We calculated the band gap, width of the top valence band and shortest interatomic distance of 11 crystals that contain barium with PBEsol, using the unnamed code, and the results are collected in the following table. The mean atomic mass was obtained from the formula and not from the calculations.

```
crystal    structure  band gap (eV)  mean atomic mass (u)  top valence band width (eV)  shortest distance (Å)
BaCd2P2        P-3m1            0.8                    85                          1.7                   2.64
BaS        rock salt            2.0                    85                          1.1                   3.17
BaPdS2          Cmcm            0.2                    77                          1.0                   2.35
BaO        NiAs type            2.2                    77                          1.0                   2.74
BaO        rock salt            1.8                    77                          1.6                   2.75
BaAg2GeS4      I-42m            0.5                    69                          1.4                   2.22
BaF2        P6_3/mmc            6.0                    58                          0.7                   2.52
BaF2        fluorite            6.8                    58                          0.3                   2.66
BaTiO3          P4mm            1.9                    47                          1.2                   1.84
BaTiO3           R3m            2.3                    47                          1.0                   1.88
BaZnBO3F         P-6            3.7                    40                          0.6                   1.38
```

- In general, a larger band gap is accompanied by a smaller width of the top valence band.
- An exception is BaO (rock salt): its band gap (1.8 eV) is larger than that of BaPdS2 (0.2 eV), yet its width of the top valence band (1.6 eV) is larger than that of BaPdS2 (1.0 eV).
- Those 3 crystals that contain fluorine show a mean band gap of 5.5 eV, whereas the others show 1.5 eV.
- The band gap ranges from 0.2 eV for BaPdS2 to 6.8 eV for BaF2 (fluorite).